# Calculated band gaps of crystals of three elements

For 20 crystals of three elements we tabulate the band gaps. These are computed results, obtained with r2SCAN+rVV10 using VASP 6.6.1. Note for reference: the atomic positions and cells were relaxed with PBE+D3(BJ) before these calculations were run. The mean atomic mass in the table is not a calculated result. It follows directly from the chemical formula.

| crystal | mean atomic mass (u) | band gap (eV) |
|---|---|---|
| V2TeS3 (P3m1) | 54.28 | 0.000 |
| Hf2TeS3 (P3m1) | 96.79 | 0.000 |
| CuSn3O4 (P4mm) | 60.46 | 0.000 |
| As2P5I3 (Cm) | 68.54 | 0.000 |
| WSnS4 (Cm) | 71.80 | 0.000 |
| WMo3Se12 (P4) | 88.71 | 0.370 |
| BiSb3S6 (Cm) | 76.66 | 0.460 |
| Mo2TeS3 (Cm) | 69.28 | 0.705 |
| Zr2SeS3 (P3m1) | 59.60 | 0.760 |
| SnPbI6 (R3) | 135.91 | 0.806 |
| W4Se7S (P3m1) | 110.02 | 0.838 |
| WMo3S8 (Pmm2) | 60.68 | 0.857 |
| AlCuBr4 (Cmmm) | 68.36 | 0.857 |
| WMoSe4 (Pm) | 99.28 | 0.923 |
| W2SeS3 (P-6m2) | 90.47 | 0.984 |
| Sn5Se2S8 (P-3m1) | 67.20 | 1.047 |
| TiSO (P-4m2) | 31.98 | 1.147 |
| ZrSnS4 (P3m1) | 56.36 | 1.165 |
| Y2SeS2 (P-3m1) | 64.18 | 1.701 |
| CdIBr (P3m1) | 106.40 | 2.621 |

Of the crystals in the table, 3 contain tellurium. Their band gap averages 0.235 eV, against 0.855 eV for the others. Across the table, the mean atomic mass does not follow the band gap in any clear way.